For 15 films with (0001) faces we calculated the work function and density of states near the Fermi level with r2SCAN, using GPAW. The results are collected in the table below. Keep in mind that the geometries come from an earlier relaxation with PBE.

| crystal | crystal structure | film | work function (eV) | DOS within 0.2 eV of the Fermi level (states/eV per atom) |
|---|---|---|---|---|
| Ga3Ni2(0001) | P-3m1 | 14.8 Å | 4.617 | 0.25 |
| Ag(0001) | – | 14 Å, Ag at the surface | 4.379 | 0.29 |
| Au(0001) | hcp | 12.2 Å | 5.295 | 0.29 |
| Cu(0001) | hcp | 8.4 Å | 4.795 | 0.35 |
| Li5Sn2(0001) | R-3m | 13.2 Å | 3.523 | 0.48 |
| Sn2Pb3(0001) | – | 15 Å, Sn at the surface | 4.069 | 0.63 |
| NbGe2(0001) | P6_222 | 4.5 Å | 4.303 | 0.67 |
| Pb(0001) | – | 15 Å, Pb at the surface | 3.812 | 0.67 |
| NbSi2(0001) | P6_422 | 11.0 Å | 4.065 | 0.73 |
| Re(0001) | P6_3/mmc | 4.5 Å | 4.762 | 0.86 |
| Ru(0001) | hcp | 6.4 Å | 4.945 | 0.90 |
| Tl(0001) | hcp | 5.6 Å | 3.771 | 0.91 |
| PtRu(0001) | – | 9 Å, Pt at the surface | 5.426 | 0.94 |
| Ti(0001) | – | 9 Å, Ti at the surface | 4.546 | 1.60 |
| LaY2(0001) | – | 9 Å, Y at the surface | 3.339 | 2.44 |

The work function and the density of states near the Fermi level of these crystals do not follow each other in any clear way. The largest work function in the table belongs to PtRu(0001), and the smallest work function belongs to LaY2(0001).